## Calculated ionisation energy and minimum direct gap for films with (110) faces

This section looks at 8 films with (110) faces. For each of them, the ionisation energy and minimum direct gap were calculated with TPSS, using VASP. The crystal structures used here had been relaxed beforehand with a different method, PBE.

| crystal | crystal structure | film | ionisation energy (eV) | minimum direct gap (eV) |
|---|---|---|---|---|
| Li2BrCl(110) | P4/mmm | 10.7 Å | 7.0 | 5.648 |
| Cs2PtBr6(110) | – | 8 Å, Br at the surface | 6.5 | 1.818 |
| AlP(110) | zinc blende | 11.7 Å | 5.8 | 1.777 |
| HgSe(110) | zinc blende | 6.6 Å | 5.4 | 0.774 |
| MgSiN2(110) | I-42d | 4.9 Å | 5.0 | 2.313 |
| Pb2TeS(110) | P4/mmm | 9.5 Å | 4.4 | 0.370 |
| RbAu(110) | CsCl type | 14.8 Å | 3.5 | 0.856 |
| NbN(110) | I4_1md | 6.2 Å | 2.8 | 0.321 |

On the whole, the minimum direct gap tends to be larger where the ionisation energy is higher. An exception is AlP(110): its ionisation energy is higher than that of MgSiN2(110) (5.8 eV against 5.0 eV), yet its minimum direct gap is smaller (1.777 eV against 2.313 eV). Li2BrCl(110) has the largest minimum direct gap in the table (5.648 eV), while the smallest minimum direct gap belongs to NbN(110) (0.321 eV).